**Crystals that contain boron: densities of states near the Fermi level**

9 crystals that contain boron listed. Their densities of states near the Fermi level were calculated with PBE, run in PySCF 2.15.1. Note on geometry. Relaxed earlier with PBEsol, a different method. Mean atomic mass is not a calculated result. It follows from the formula.

```
crystal,mean atomic mass (u),DOS within 0.2 eV of the Fermi level (states/eV per atom)
LaAg3B2 (P6/mmm),80.7,0.44
In2B2SbP3 (Fmm2),58.2,0.40
ZrRuB (P-62m),67.7,0.26
InB3AsN3 (P3m1),33.0,0.15
GaBSbN (P3m1),54.1,0.13
YB6 (Pm-3m),22.0,0.12
LaB6 (Pm-3m),29.1,0.12
ZnSiB2C (Pmn2_1),25.4,0.11
WB4 (Immm),45.4,0.08
```

For density of states near the Fermi level, LaAg3B2 is at the top with 0.44 states/eV per atom and WB4 at the bottom with 0.08 states/eV per atom. Trend: higher mean atomic mass, higher density of states near the Fermi level. It holds for most rows, not all. Compare WB4 and YB6. WB4 has the higher mean atomic mass, 45.4 u against 22.0 u. But its density of states near the Fermi level is lower, 0.08 states/eV per atom against 0.12 states/eV per atom.

Not all of these crystals may be possible to make. Calculations of this kind cannot tell. Some are only known on paper.